# Crystals that contain carbon: density and volume per atom

For each of 19 crystals that contain carbon, density and volume per atom are given. These were obtained with rev-vdW-DF2, run in VASP.

```
crystal      structure  density (g/cm³)  volume per atom (Å³)
CO               P2_13              1.1                 21.06
CaLaC12         P4/mmm              2.7                 14.07
Si6Ge3Pb2C5       P3m1              5.6                 15.92
Ta3NbC4         I4/mmm             12.7                 11.19
Si4GeC3         P6_3mc              3.5                 13.09
Si7PbC4           P3m1              4.4                 14.27
TaSiSnC           P3m1              8.4                 16.81
SnPbCS            P3m1              6.5                 23.77
CO2               Pbcn              1.7                 14.50
Sc4GeC2            R3m              3.5                 18.52
HfSi7Ge4C4        P3m1              4.9                 15.14
Hf3Nb3CN5         P4mm             10.9                 11.35
NbSi3SnC3         P3m1              5.1                 13.42
Ta2W4CN5            Cm             15.6                 10.46
Hf2Si3Sn2C3        R3m              7.2                 16.53
SiAs2C          Pmn2_1              4.5                 17.38
Si2GeSnC2         P3m1              4.9                 15.34
Si4Ge3PbC2         R3m              5.3                 17.56
Au4GeC2            R3m             13.1                 16.00
```

The volume per atom and the density vary independently of each other in this set, as far as can be seen. Density = mean atomic mass / volume per atom. For mass in u and volume in Å³, a factor of 1.6605 converts the result to g/cm³. The mean volume per atom is 11.99 Å³ for the 3 crystals that contain niobium and 16.28 Å³ for all others.